This table holds calculated mean nearest-neighbour distance and minimum direct gap for 6 crystals that contain titanium. The calculations were done in VASP 6.6.1 at the revTPSS level. One column, the mean atomic mass, comes from the formula rather than from the calculations.

```
crystal             mean nearest-neighbour distance (Å)  minimum direct gap (eV)  mean atomic mass (u)
ZrHfTi2O8 (I-4)                                  1.9165                    3.303                 41.12
ZrTiO4 (P-4m2)                                   2.0025                    2.497                 33.85
Mg2ZrTiO6 (P4/mmm)                               2.0885                    1.041                 28.37
ZrTiPb2O6 (P4mm)                                 2.0886                    2.037                 64.95
TiSnPb2O6 (P4/mmm)                               2.1408                    1.894                 67.70
SrTiSeO2 (Pmm2)                                  2.1997                    1.328                 49.29
```

No crystal in the table exceeds the minimum direct gap of ZrHfTi2O8, which is 3.303 eV, and none falls below that of Mg2ZrTiO6, which is 1.041 eV. On the whole, a larger minimum direct gap goes together with a smaller mean nearest-neighbour distance in this table. One exception is TiSnPb2O6. Its minimum direct gap is larger than that of Mg2ZrTiO6 (1.894 eV against 1.041 eV), and still its mean nearest-neighbour distance, at 2.1408 Å, is larger than that of Mg2ZrTiO6, at 2.0885 Å.